Calculated distance to the site's neighbours and change in volume per atom for point defects in crystals that contain iridium

Here we give calculated distance to the site's neighbours and change in volume per atom for 15 point defects in crystals that contain iridium. All values come from PBEsol runs in the unnamed plane-wave code.

| crystal | crystal structure | defect | mean distance to neighbours (Å) | change in volume (%) |
|---|---|---|---|---|
| TiIrO4 | Cmmm | Al-doped, cell of 24 atoms | 1.9137 | -2.06 |
| IrO2 | rutile | 3.12% C | 1.9160 | 0.41 |
| Ba2IrO4 | I4/mmm | F-doped, cell of 35 atoms | 2.2640 | 0.88 |
| Al4NiIr2Ru | R-3m | 3.57% Fe | 2.5701 | -0.06 |
| AlIr | CsCl type | 6.25% Ge | 2.5801 | 0.51 |
| NiPd2IrGe2 | P4/nmm | 25% In | 2.6596 | 4.13 |
| IrSb3 | Im-3 | S-doped, cell of 32 atoms | 2.6898 | -0.91 |
| Ir3W | P6_3/mmc | Cr-doped, cell of 24 atoms | 2.7054 | -0.92 |
| Al6Cu5Ir | Pmmm | Li-doped, cell of 24 atoms | 2.7426 | 0.45 |
| Al3Ir | P6_3/mmc | 16.7% Ga | 2.7540 | 0.24 |
| TiIr3 | Cu3Au type | Hf-doped, cell of 32 atoms | 2.7565 | 0.95 |
| NbIr | P4/mmm | Mo-doped, cell of 32 atoms | 2.7572 | -0.36 |
| Cu6PtIr3 | P-6m2 | 25% Pb | 2.7774 | 1.47 |
| Sc4Ir7Si6 | Im-3m | Mg-doped, cell of 34 atoms | 2.8332 | -0.23 |
| LaIr3Ge2 | P6/mmm | Ba-doped, cell of 36 atoms | 3.4329 | 0.65 |

No clear link between distance to the site's neighbours and change in volume per atom appears in these data. Of all entries, Ba-doped LaIr3Ge2 has the largest distance to the site's neighbours, at 3.4329 Å, and Al-doped TiIrO4 the smallest, at 1.9137 Å.